### Table of formation energy and electronic permittivity, crystals that contain zinc

Set: 12 crystals that contain zinc. Quantities: formation energy and electronic permittivity. Source: PBEsol calculations in the unnamed code.

| crystal | formation energy (eV/atom) | electronic relative permittivity |
|---|---|---|
| MgZn3F8 (Immm) | −2.6045 | 2.449 |
| CaZnSi2O6 (C2/c) | −2.6929 | 3.307 |
| Mg3ZnO4 (Cmmm) | −2.4200 | 3.671 |
| MgZnO2 (P-4m2) | −2.0523 | 3.843 |
| BaSrZn2O4 (Amm2) | −2.1169 | 4.454 |
| Zn2GaIn3O8 (R-3m) | −1.6156 | 4.699 |
| Sr2ZnWO6 (I4/m) | −2.5391 | 4.845 |
| MgZn4S4O (Imm2) | −1.1002 | 5.657 |
| Zn3CdS4 (P-43m) | −0.7692 | 6.188 |
| Zn2AlCuS4 (I-42m) | −0.8358 | 6.517 |
| Zn2GaAgS4 (I-42m) | −0.6743 | 6.787 |
| ZnBe2Cd3Te6 (P1) | −0.3481 | 8.525 |

Top of the range in formation energy: ZnBe2Cd3Te6, −0.3481 eV/atom. Bottom: CaZnSi2O6, −2.6929 eV/atom. A higher formation energy usually goes with a higher electronic permittivity in this table.

MgZnO2 goes against this. Its formation energy is higher than that of Sr2ZnWO6 (−2.0523 eV/atom against −2.5391 eV/atom). Yet its electronic permittivity is lower (3.843 against 4.845). Split the table by whether the crystals contain sulfur. The 4 that do have a mean formation energy of −0.8449 eV/atom. The others have −2.0487 eV/atom.